## Crystals that contain silver: minimum direct gaps

This table holds calculated minimum direct gaps for 6 crystals that contain silver. The method is BLYP, the program Quantum ESPRESSO 7.5. All structures had first been relaxed, using PBEsol. Mean atomic masses are taken from the formulas, not from the calculations.

```
crystal    structure  minimum direct gap (eV)  mean atomic mass (u)
InAgO2          R-3m                     1.12                 63.67
AgBO2         P2_1/c                     1.25                 37.67
Ag5PS4Cl2       Amm2                     1.72                 64.12
TaAgO3          R-3c                     2.00                 67.36
Ag3AsO3          R3c                     2.28                 63.79
NaAgICl       P4/mmm                     2.84                 73.30
```

Mean atomic mass and minimum direct gap tend to rise together, with a higher mean atomic mass mostly paired with a larger minimum direct gap. One exception is InAgO2. Its mean atomic mass is higher than that of AgBO2, 63.67 u against 37.67 u, but its minimum direct gap is smaller, 1.12 eV against 1.25 eV.